## Calculated density of states near the Fermi level and longitudinal speed of sound of crystals of space group P3m1

We calculate the density of states near the Fermi level and longitudinal speed of sound of 18 crystals of space group P3m1. We use PBEsol and run the calculations in VASP. The table below shows the results.

| crystal | DOS within 0.2 eV of the Fermi level (states/eV per atom) | longitudinal speed of sound (km/s) |
|---|---|---|
| Ta3NbN2 | 0.39 | 5.7 |
| Si7C | 0.11 | 8.5 |
| TiNbN | 0.32 | 7.5 |
| MoSiC2 | 0.43 | 7.9 |
| TaVMoP3 | 0.41 | 6.9 |
| InBP2 | 0.14 | 5.7 |
| Si7Sn | 0.10 | 6.9 |
| Ga3InSb3As | 0.07 | 3.9 |
| Hf2TaC2N | 0.27 | 6.3 |
| GaIn2SbP2 | 0.09 | 4.5 |
| Hf2TiC2N | 0.21 | 7.0 |
| Ti2TaW3 | 1.07 | 4.8 |
| Hf2NbCN2 | 0.29 | 6.7 |
| InBSbN | 0.13 | 5.0 |
| AlCuIr | 0.44 | 5.1 |
| HfMoSi | 0.52 | 4.7 |
| Al3CuPt | 0.20 | 5.7 |
| GaIn2Sb3 | 0.03 | 3.7 |

In this table the density of states near the Fermi level and the longitudinal speed of sound show no clear relation. Group the crystals. Those that contain gallium (3 of them) average 4.0 km/s in longitudinal speed of sound. The remaining ones average 6.3 km/s.